# Tabulated density of states near the Fermi level and work function of films with (0001) faces

Calculations with LDA, carried out in VASP 6.6.1, provide the density of states near the Fermi level and work function of the 12 films with (0001) faces listed below. Prior to these calculations, all structures were relaxed with r2SCAN.

```
crystal       crystal structure    film  DOS within 0.2 eV of the Fermi level (states/eV per atom)  work function (eV)
BaPb3(0001)                R-3m   5.7 Å                                                       0.52                 3.0
Sc3Al(0001)            P6_3/mmc   9.9 Å                                                       1.71                 3.9
NbSi2(0001)              P6_222  10.9 Å                                                       0.79                 4.3
WMo2(0001)            CdI2 type  13.6 Å                                                       0.82                 4.3
Ti4Al3(0001)             P6_3/m  11.2 Å                                                       1.06                 4.5
Nb3S4(0001)              P6_3/m   8.4 Å                                                       0.68                 4.6
Zr3N2(0001)                R-3c  10.4 Å                                                       0.77                 4.7
PaPt3(0001)            P6_3/mmc  10.1 Å                                                       0.71                 4.7
Cu3Sn(0001)            P6_3/mmc   6.4 Å                                                       0.40                 4.9
Ag3Au2(0001)               R-3m  11.8 Å                                                       0.29                 5.0
InNi3(0001)            P6_3/mmc  10.4 Å                                                       1.38                 5.0
Pd2Pt7(0001)              P-31m   6.8 Å                                                       2.50                 6.1
```

From these data, no systematic connection between work function and density of states near the Fermi level can be identified. At 6.1 eV, the work function of Pd2Pt7(0001) is the largest in this set. That of BaPb3(0001), at 3.0 eV, is the smallest.